### Calculated distance to the site's neighbours and change in volume per atom for point defects in crystals that contain zinc

The table below lists the distance to the site's neighbours and change in volume per atom of 13 point defects in crystals that contain zinc, calculated with r2SCAN in the unnamed code.

| crystal | crystal structure | defect | mean distance to neighbours (Å) | change in volume (%) |
|---|---|---|---|---|
| La2Zn17 | R-3m | Ca-doped, cell of 38 atoms | 3.296 | -0.621 |
| Zn2CdTe3 | P6_3mc | In-doped, cell of 36 atoms | 2.927 | 2.238 |
| Zn2SiGeAs4 | I-4 | Bi-doped, cell of 32 atoms | 2.747 | 2.765 |
| ZrZn2 | cubic Laves | Cd-doped, cell of 24 atoms | 2.667 | 1.823 |
| ZnIn2Se4 | I-4 | 10% Cd, +0.75% biaxial strain in the (001) plane | 2.642 | -0.398 |
| MgZnSe2 | P3m1 | 25% Ga | 2.576 | 0.684 |
| ZnCdSeS | P3m1 | Ga-doped, cell of 36 atoms | 2.543 | 1.231 |
| ZnCdSi2As4 | I-4 | Au-doped, cell of 64 atoms | 2.536 | 0.303 |
| Cu2ZnSnS4 | Pmn2_1 | P-doped, cell of 32 atoms | 2.300 | 0.177 |
| MgZn2S3 | R3m | Al-doped, cell of 48 atoms | 2.297 | 0.569 |
| Mg2Zn3CdO6 | P3m1 | 16.7% Ga | 2.057 | 4.650 |
| ZnCdO2 | P3m1 | Ga-doped, cell of 36 atoms | 1.891 | 0.168 |
| Mg2ZnCdO4 | Amm2 | Ga-doped, cell of 32 atoms | 1.872 | -1.728 |

The distance to the site's neighbours and the change in volume per atom show no clear relation in this table. The 3 crystals that contain oxygen have a mean distance to the site's neighbours of 1.940 Å. The others have a mean of 2.653 Å. At one end of the distance to the site's neighbours range stands Ca-doped La2Zn17 with 3.296 Å. At the other end stands Ga-doped Mg2ZnCdO4 with 1.872 Å.